Given: the density of states near the Fermi level and formation energy of 11 crystals of three elements, as calculated with PBEsol in SIESTA. Unlike the other columns, the mean atomic mass comes from the formula, not from the calculations.

| crystal | structure | DOS within 0.2 eV of the Fermi level (states/eV per atom) | formation energy (eV/atom) | mean atomic mass (u) |
|---|---|---|---|---|
| V2AlC | P6_3/mmc | 0.544 | -0.593 | 35 |
| NbV3N4 | Pm-3m | 0.810 | -1.352 | 38 |
| Ni4Si3Ge3 | P-6m2 | 0.291 | -0.302 | 54 |
| ScAlAs2 | I4_1/amd | 0.180 | -0.765 | 55 |
| TaSiC2 | R3m | 0.381 | 0.071 | 58 |
| NbWSi4 | Cmmm | 0.252 | -0.525 | 65 |
| InCo4Ge3 | R3 | 0.781 | -0.099 | 71 |
| Co3NiSn4 | R3 | 0.476 | 0.043 | 89 |
| HgPbF3 | R3c | 0.477 | -1.772 | 93 |
| CuAg2Sn | Pmn2_1 | 0.256 | 0.023 | 99 |
| VPtTe4 | P2/m | 0.635 | -0.244 | 126 |

The density of states near the Fermi level gives no clear guide to the formation energy here. Averaged over the 3 crystals that contain vanadium, the density of states near the Fermi level is 0.663 states/eV per atom, against 0.387 states/eV per atom for the others.

Co3NiSn4 and HgPbF3 have nearly the same density of states near the Fermi level (0.476 states/eV per atom and 0.477 states/eV per atom), but their formation energy differs clearly: 0.043 eV/atom against -1.772 eV/atom. At 0.810 states/eV per atom, the density of states near the Fermi level of NbV3N4 is the highest. At 0.180 states/eV per atom, that of ScAlAs2 is the lowest.